Net spin moments per atom computed for crystals that contain hafnium

The table lists net spin moments per atom for 8 crystals that contain hafnium, calculated with PBE in CP2K. The geometries are those obtained from an earlier relaxation with PBEsol. Mean atomic masses are obtained from the formulas, not from the calculations.

| crystal | structure | mean atomic mass (u) | net moment per atom (μB) |
|---|---|---|---|
| HfFe2 | P6_3/mmc | 97 | 1.004 |
| HfCrN2 | P4/mmm | 65 | 0.740 |
| Sr2HfMnO6 | P4/mmm | 50 | 0.303 |
| HfTiV2O8 | Pm | 38 | 0.167 |
| ZrHfCo2Ni2Si4 | C222 | 62 | 0.153 |
| HfTi2VSe8 | P2/m | 80 | 0.092 |
| Hf6NbVN8 | P2/m | 83 | 0.060 |
| HfNbMo2O8 | P2 | 49 | 0.000 |

The values of net spin moment per atom and mean atomic mass in the table are not related in a clear way. Of all entries, HfFe2 has the largest net spin moment per atom, 1.004 μB, and HfNbMo2O8 the smallest, 0.000 μB.

Synthesizability is outside the scope of these calculations, and some of the crystals exist only on paper.